For 10 crystals with the rock-salt structure, the linear thermal expansion coefficient at 300 K and refractive index come from calculations with PBE in VASP 6.6.1. The table collects them.

<table>
<tr><th>crystal</th><th>linear thermal expansion at 300 K (×10⁻⁶/K)</th><th>long-wavelength refractive index</th></tr>
<tr><td>CaTe</td><td>17</td><td>2.567</td></tr>
<tr><td>BaSe</td><td>15</td><td>2.302</td></tr>
<tr><td>SrSe</td><td>16</td><td>2.277</td></tr>
<tr><td>BaS</td><td>15</td><td>2.193</td></tr>
<tr><td>SrS</td><td>15</td><td>2.156</td></tr>
<tr><td>SrO</td><td>14</td><td>1.950</td></tr>
<tr><td>CaO</td><td>13</td><td>1.945</td></tr>
<tr><td>MgO</td><td>11</td><td>1.779</td></tr>
<tr><td>LiCl</td><td>50</td><td>1.720</td></tr>
<tr><td>NaBr</td><td>45</td><td>1.681</td></tr>
</table>

Across these crystals, the linear thermal expansion coefficient at 300 K says little about the refractive index. The 3 crystals that contain oxygen have a mean linear thermal expansion coefficient at 300 K of 13 ×10⁻⁶/K. The others have a mean of 25 ×10⁻⁶/K.